We calculated the density, mean nearest-neighbour distance and formation energy of 7 crystals that contain silicon with PET-OMat-S in UPET, and the table summarizes the results. The mean atomic mass in the table is not a result of the calculations. It follows directly from the formula.

```
crystal         structure  density (g/cm³)  mean atomic mass (u)  mean nearest-neighbour distance (Å)  formation energy (eV/atom)
NiSi                 Pmmn             6.23                  43.4                                 2.35                      -0.455
NiPdRuSi6            Imm2             5.41                  48.3                                 2.39                      -0.323
Pd2Ir3RuSi3          Amm2            12.51                 108.3                                 2.41                      -0.467
WMoSi        half-Heusler             9.56                 102.6                                 2.59                       0.544
HfTiSi4              F222             6.14                  56.4                                 2.59                      -0.484
HfTi2NbSi4           Pmmm             6.27                  59.9                                 2.60                      -0.455
W3MoSi7Ge              Pm             9.15                  76.4                                 2.61                      -0.310
```

Looking at the density column, the largest value is 12.51 g/cm³ for Pd2Ir3RuSi3 and the smallest is 5.41 g/cm³ for NiPdRuSi6. Crystals with a higher density mostly have a higher mean atomic mass as well, though this is a tendency and not a strict rule. NiSi and NiPdRuSi6 go against this trend. NiSi has the higher density of the two (6.23 g/cm³ against 5.41 g/cm³), yet its mean atomic mass (43.4 u) is lower than that of NiPdRuSi6 (48.3 u). Comparing NiPdRuSi6 with NiSi, the larger volume per atom of NiPdRuSi6 (14.81 Å³, against 11.57 Å³) explains why it is less dense despite its heavier atoms.